Table of maximum gap near the Fermi level and maximum atomic spin moment: point defects in crystals that contain oxygen

The table below lists the maximum gap near the Fermi level and maximum atomic spin moment of 9 point defects in crystals that contain oxygen, all calculated with PW91 in SIESTA 5.4.2. The crystal structures had been relaxed beforehand with PBE.

```
crystal,crystal structure,defect,max. gap near the Fermi level (eV),max. spin moment of an atom (μB)
ZrHfSi2O8,I-4m2,"Si vacancy (site 2 of 2), cell of 35 atoms",3.581,0.80
LaPO4,I4_1/amd,"N-doped, cell of 36 atoms",3.126,0.80
Mg2PbS3O12,P6_3/m,"H interstitial, cell of 37 atoms",3.215,0.75
LiNbO3,R3c,"Nb-on-Li antisite, cell of 40 atoms",2.385,0.74
CaV2O6,C2/m,"O vacancy (site 1 of 3), cell of 26 atoms",1.914,0.73
BPO4,I-4,"B vacancy, cell of 29 atoms",6.216,0.59
Nb2O5,C2/c,"O vacancy (next to 2 Nb), cell of 27 atoms",2.242,0.49
ZnO,zinc blende,"Zn vacancy, cell of 31 atoms",1.038,0.28
Ge2N2O,Cmc2_1,"N vacancy, cell of 29 atoms",1.165,0.24
```

By and large, the maximum gap near the Fermi level rises with the maximum atomic spin moment. Crystals whose maximum atomic spin moment is larger tend to have a maximum gap near the Fermi level that is larger. It does not hold for N-doped LaPO4 against the B vacancy in BPO4: maximum atomic spin moment 0.80 μB against 0.59 μB, but maximum gap near the Fermi level 3.126 eV against 6.216 eV, so the maximum gap near the Fermi level of N-doped LaPO4 is smaller.